**Crystals of space group P4/mbm that contain boron: density, lattice parameter c and volume per atom**

For 10 crystals of space group P4/mbm that contain boron, density, lattice parameter c and volume per atom were calculated with PET-OMat-S, using UPET. The table gives the results.

| crystal | density (g/cm³) | c (Å) | volume per atom (Å³) |
|---|---|---|---|
| Mg2NiIr5B2 | 14.068 | 2.9171 | 12.87 |
| Ta2NbB2 | 12.386 | 3.3096 | 12.77 |
| Mg2CoIr5B2 | 13.982 | 2.9047 | 12.95 |
| LaB2C2 | 5.298 | 3.9590 | 11.57 |
| YB2C2 | 4.366 | 3.5759 | 10.23 |
| CeB2C2 | 5.693 | 3.7466 | 10.84 |
| GdB2C2 | 6.391 | 3.6662 | 10.54 |
| YB4 | 4.326 | 4.0187 | 10.14 |
| MnFeB | 7.598 | 4.1502 | 8.86 |
| TaNb2B2 | 10.057 | 3.3162 | 12.83 |

- MnFeB has the largest lattice parameter c in the table, 4.1502 Å. Mg2CoIr5B2 has the smallest, 2.9047 Å.
- Mostly, the lattice parameter c is smaller in crystals whose volume per atom is larger.
- LaB2C2 and YB2C2 go against this. LaB2C2 has the larger volume per atom (11.57 Å³ against 10.23 Å³), yet its lattice parameter c is larger: 3.9590 Å against 3.5759 Å.